## Calculated effective hole mass and mean nearest-neighbour distance for sheets that contain selenium

For 13 sheets that contain selenium, the effective hole mass and mean nearest-neighbour distance were calculated with LDA, using GPAW 26.7.0, and are collected in the following table.

| crystal | form | hole mass (mₑ) | mean nearest-neighbour distance (Å) |
|---|---|---|---|
| CdSnSe2 | single layer | 0.65 | 2.60 |
| InSe | 2 layers | 2.05 | 2.61 |
| MoSe2 | single layer | 0.65 | 2.50 |
| MnSnP2SeS5 | single layer | 0.81 | 2.18 |
| SnSeS | single layer | 0.42 | 2.60 |
| HfSeS | single layer | 0.18 | 2.55 |
| As2Se3 | single layer | 0.51 | 2.50 |
| MoSeS | single layer | 0.66 | 2.42 |
| In2Se3 | single layer | 0.42 | 2.67 |
| Ge2SeS | single layer | 0.13 | 2.43 |
| MoTeSe | 3 layers | 0.84 | 2.57 |
| Cd2SeS | single layer | 0.24 | 2.63 |
| Mo3Te3Se2S | single layer | 1.00 | 2.51 |

When the crystals are compared by mean nearest-neighbour distance and by effective hole mass, no clear connection between the two is found. The effective hole mass ranges from 0.13 mₑ for Ge2SeS to 2.05 mₑ for InSe.